The table below lists the maximum zone-centre phonon frequency without LO shift and Young's modulus of 13 crystals that contain oxygen, as calculated with MACE-MPA-0+D3(BJ) in MACE 0.3.16. Whether each of these crystals can be synthesised is not established by such calculations. Some are known only as hypothetical structures.

| crystal | structure | max. phonon at Γ, no LO shift (cm⁻¹) | Young's modulus (GPa) |
|---|---|---|---|
| LaLuAl2O6 | P4/mmm | 830 | 321.8 |
| LaYAl2O6 | P4/mmm | 765 | 319.2 |
| Mg2SiGeO6 | R3 | 731 | 281.5 |
| ScTaSi2O8 | I-4m2 | 1016 | 256.8 |
| NaLaHf2O6 | P4/mmm | 808 | 209.1 |
| RbScHf2O6 | Amm2 | 800 | 180.8 |
| Ba2SnPbO6 | Fm-3m | 699 | 179.9 |
| Sr2YFeO6 | Fm-3m | 665 | 157.2 |
| LaGaIn2O6 | R3 | 609 | 143.7 |
| Y2ZrHgO6 | P2_1/c | 671 | 104.9 |
| Mg4NbAlO8 | I-4 | 794 | 71.5 |
| RbBH8O7 | P-1 | 3533 | 23.4 |
| TiSi2SnO8 | C2 | 1026 | 20.8 |

No clear relation between maximum zone-centre phonon frequency without LO shift and Young's modulus is apparent in this table.